### Computed band gap, formation energy and volume per atom of selected crystals of space group R3

The band gap, formation energy and volume per atom shown for the following 14 crystals of space group R3 were obtained by calculation, with LDA as the method and VASP as the code. The mean atomic mass in the table follows from the chemical formula alone.

\begin{tabular}{lrrrr}
\hline
crystal & mean atomic mass (u) & band gap (eV) & formation energy (eV/atom) & volume per atom (Å³) \\
\hline
Os4Si3Ge & 115 & 0.43 & -0.272 & 13.60 \\
YAl5N6 & 26 & 3.35 & -1.678 & 11.23 \\
Al5InN6 & 28 & 3.11 & -1.454 & 10.98 \\
Mg6TeSe5 & 56 & 2.31 & -1.170 & 26.47 \\
AlGa2InSe6 & 76 & 0.00 & -0.523 & 21.54 \\
Ge7C & 65 & 0.00 & 0.355 & 17.78 \\
Ag2SiTeO6 & 47 & 0.45 & -1.497 & 11.82 \\
Y2AlInO6 & 42 & 3.57 & -3.258 & 11.95 \\
La2SnPbO6 & 70 & 2.55 & -2.721 & 15.53 \\
Al2GaInS6 & 43 & 1.70 & -0.928 & 18.04 \\
Co3RuSi4 & 49 & 0.00 & -0.705 & 11.05 \\
LuAl2GaO6 & 39 & 4.38 & -3.209 & 9.69 \\
Ni3PtSi4 & 60 & 0.00 & -0.448 & 11.83 \\
Ir4Si3Ge & 116 & 0.00 & -0.516 & 13.40 \\
\hline
\end{tabular}

The mean band gap is 0.18 eV among the 5 crystals that contain silicon and 2.33 eV among those that do not. Crystals with a larger band gap tend to have a lower formation energy. The trend does not hold for Os4Si3Ge and AlGa2InSe6. Although Os4Si3Ge has a larger band gap (0.43 eV versus 0.00 eV), its formation energy is higher, at −0.272 eV/atom compared with −0.523 eV/atom.

LDA tends to underestimate volumes slightly, and the densities are correspondingly slightly high.